Each row gives one of 8 films that contain caesium, with the band gap and mean nearest-neighbour distance calculated with r2SCAN in VASP.

| crystal | crystal structure | film | band gap (eV) | mean nearest-neighbour distance (Å) |
|---|---|---|---|---|
| Cs2PdPt2Se4(110) | Fmmm | 8.6 Å | 0.000 | 2.70 |
| Cs2PdI6(100) | I4/mmm | 13.8 Å | 0.725 | 2.98 |
| Cs2SeBr6(111) | Fm-3m | 6.2 Å | 2.464 | 2.85 |
| Cs2O(11-20) | R-3m | 8.3 Å | 1.031 | 2.67 |
| CsTlICl(110) | P4mm | 13.7 Å | 3.450 | 3.16 |
| CsI(001) | – | 8 Å, Cs at the surface | 4.652 | 3.82 |
| CsCl(110) | CsCl type | 8.4 Å | 5.057 | 3.55 |
| Cs2TeI6(111) | Fm-3m | 13.4 Å | 1.777 | 3.21 |

The largest band gap is found for CsCl(110) and the smallest for Cs2PdPt2Se4(110), with 5.057 eV and 0.000 eV. As a rule, the mean nearest-neighbour distance is larger where the band gap is larger, with some exceptions. One exception is Cs2SeBr6(111). It has a larger band gap than Cs2PdI6(100), 2.464 eV against 0.725 eV, but a smaller mean nearest-neighbour distance, 2.85 Å against 2.98 Å.